Crystals of space group C2: band gap and maximum atomic spin moment

Calculations with r2SCAN, run in GPAW 26.7.0, supply the band gap and maximum atomic spin moment of the 6 crystals of space group C2 in the table.

```
crystal     band gap (eV)  max. spin moment of an atom (μB)
Ni4WMo3O16          1.320                             1.672
MgZnFe2F10          2.143                             4.257
MgV2ZnF10           1.065                             1.833
Co4RuMo3            0.000                             1.427
MgZnCo2F10          1.260                             3.230
CoRu4Mo3            0.000                             1.658
```

As a rule, the crystals with the larger maximum atomic spin moment also show the larger band gap. MgV2ZnF10 and Ni4WMo3O16 run against this trend: MgV2ZnF10 has the larger maximum atomic spin moment (1.833 μB against 1.672 μB), yet its band gap is smaller, 1.065 eV against 1.320 eV.